The table below contains 6 crystals that contain antimony, together with their longitudinal speed of sound, Drude plasma energy, product of resistivity and mean free path and elastic constant C11 as calculated in VASP 6.6.1 with PBEsol.

<table>
<tr><th>crystal</th><th>longitudinal speed of sound (km/s)</th><th>Drude plasma energy (eV)</th><th>resistivity × mean free path (×10⁻¹⁶ Ω m²)</th><th>C11 (GPa)</th></tr>
<tr><td>YSb (rock salt)</td><td>4.325</td><td>2.770</td><td>47.74</td><td>162.7</td></tr>
<tr><td>MgCuSb (half-Heusler)</td><td>4.657</td><td>2.893</td><td>39.73</td><td>116.5</td></tr>
<tr><td>ScSb (rock salt)</td><td>4.639</td><td>3.075</td><td>36.52</td><td>169.0</td></tr>
<tr><td>TiNiSb (half-Heusler)</td><td>5.487</td><td>3.626</td><td>10.75</td><td>227.2</td></tr>
<tr><td>Zr2AlSb3 (P-4m2)</td><td>5.180</td><td>3.661</td><td>22.47</td><td>176.6</td></tr>
<tr><td>Al2SbP (R-3m)</td><td>5.169</td><td>6.683</td><td>10.93</td><td>120.2</td></tr>
</table>

The longitudinal speed of sound is highest for TiNiSb, at 5.487 km/s, and lowest for YSb, at 4.325 km/s. In most cases, the crystals with a larger product of resistivity and mean free path are those with a lower longitudinal speed of sound. One exception concerns MgCuSb and ScSb. The product of resistivity and mean free path is larger for MgCuSb (39.73 ×10⁻¹⁶ Ω m²) than for ScSb (36.52 ×10⁻¹⁶ Ω m²), while the longitudinal speed of sound of MgCuSb, at 4.657 km/s, is higher than that of ScSb, at 4.639 km/s.